## Maximum atomic spin moment and gap between filled and empty levels of aluminium vacancies

I ran mBJ calculations in VASP 6.6.1 for 8 aluminium vacancies and collected their maximum atomic spin moment and gap between filled and empty levels in the table below. The geometries come from an earlier relaxation with r2SCAN.

| crystal | crystal structure | defect | max. spin moment of an atom (μB) | gap between filled and empty levels (eV) |
|---|---|---|---|---|
| AlP | wurtzite | Al vacancy, cell of 35 atoms | 0.34 | 0.5 |
| Al5InN6 | Cm | Al vacancy (site 1 of 5), cell of 35 atoms | 0.54 | 0.7 |
| InAlN2 | P3m1 | Al vacancy, cell of 35 atoms | 0.54 | 0.4 |
| AlGa2N3 | Imm2 | Al vacancy, cell of 29 atoms | 0.54 | 0.9 |
| Al2GaN3 | Cm | Al vacancy (site 4 of 4), cell of 35 atoms | 0.55 | 0.8 |
| Al2InN3 | Cmc2_1 | Al vacancy (site 1 of 2), cell of 23 atoms | 0.58 | 1.2 |
| Al2O3 | C2/m | Al vacancy (4-fold site), cell of 29 atoms | 0.77 | 2.7 |
| Al4GeO8 | C2/m | Al vacancy (4-fold site), cell of 25 atoms | 0.79 | 2.6 |

No crystal in the table exceeds the Al vacancy in Al2O3 in gap between filled and empty levels (2.7 eV), and none falls below the Al vacancy in InAlN2 (0.4 eV). Crystals with a larger gap between filled and empty levels tend to have a larger maximum atomic spin moment as well, though not in every case. An example against the trend: the Al vacancy in AlP has a larger gap between filled and empty levels than the Al vacancy in InAlN2, 0.5 eV compared with 0.4 eV, and still a smaller maximum atomic spin moment, 0.34 μB compared with 0.54 μB.